### Computed Poisson's ratio, formation energy and longitudinal speed of sound of selected crystals of space group P2_1 that contain oxygen

Using MACE 0.3.16 at the MACE-MPA-0 level, we calculated the Poisson's ratio, formation energy and longitudinal speed of sound of 9 crystals of space group P2_1 that contain oxygen. The values are listed below.

```
crystal,Poisson's ratio,formation energy (eV/atom),longitudinal speed of sound (km/s)
SiGeN2O,0.20,-1.19,7.1
LuNbO4,0.31,-3.24,6.1
CsAsH2O4,0.33,-1.54,2.7
ScTaO4,0.30,-3.32,6.8
YNbO4,0.29,-3.17,6.3
YTaO4,0.29,-3.35,5.9
CsSbH2O4,0.31,-1.45,2.7
ZrNbO4,0.31,-3.03,6.6
SiAsPO7,0.25,-2.01,8.0
```

As the Poisson's ratio becomes higher, the longitudinal speed of sound mostly becomes lower, with some exceptions. Compare ZrNbO4 with YTaO4: ZrNbO4 has the higher Poisson's ratio (0.31 against 0.29) but the higher longitudinal speed of sound (6.6 km/s against 5.9 km/s).